Take 15 crystals that contain aluminium. Their effective electron mass and effective hole mass, as listed below, were obtained from LDA calculations in Quantum ESPRESSO. All structures had already been relaxed with PBEsol. The values here were calculated on those structures. The mean atomic mass needs no calculation of this kind. You can read it off the formula.

| crystal | structure | mean atomic mass (u) | electron mass (mₑ) | hole mass (mₑ) |
|---|---|---|---|---|
| Al4AsP3 | P-43m | 34.5 | 0.294 | 0.30 |
| Al3InO6 | R3 | 29.2 | 0.368 | 2.07 |
| Li3AlGa2O6 | C2/m | 23.6 | 0.469 | 1.59 |
| YSc2Al3N6 | C2/m | 28.7 | 0.354 | 0.47 |
| AlIn2N3 | R3 | 49.8 | 0.105 | 0.31 |
| Sc2AlN3 | C2/m | 26.5 | 0.273 | 0.40 |
| LaScAl2O6 | P-3m1 | 33.4 | 0.417 | 1.65 |
| Sc3Al2InN6 | P3m1 | 32.3 | 0.348 | 0.63 |
| Al3As2P | P3m1 | 43.6 | 0.319 | 0.26 |
| MgZrAl2O6 | P4/mmm | 26.5 | 0.657 | 1.80 |
| Sc2AlN3 | R3 | 26.5 | 0.599 | 0.46 |
| AlGa2As3 | Imm2 | 65.2 | 0.046 | 0.11 |
| Sc5AlN6 | Cm | 28.0 | 0.411 | 0.37 |
| AlGaIn2O6 | R3 | 42.2 | 0.228 | 1.92 |
| Al3P2N | Cmc2_1 | 26.2 | 0.354 | 0.57 |

In the table, MgZrAl2O6 has the largest effective electron mass. That value is 0.657 mₑ. At the other end sits AlGa2As3, with 0.046 mₑ. The mean atomic mass and the effective electron mass tend to go opposite ways. A higher mean atomic mass usually comes with a smaller effective electron mass. There can be exceptions. LaScAl2O6 and Sc2AlN3 (C2/m) break the pattern. The mean atomic mass of LaScAl2O6 is higher: 33.4 u against 26.5 u. But its effective electron mass is larger: 0.417 mₑ against 0.273 mₑ. Group the crystals. The 3 that contain arsenic have a mean effective electron mass of 0.220 mₑ. The remaining ones have a mean of 0.382 mₑ. Take Sc2AlN3 (R3) and Al3P2N. The mean atomic mass barely differs, 26.5 u versus 26.2 u. The effective electron mass does differ, 0.599 mₑ versus 0.354 mₑ.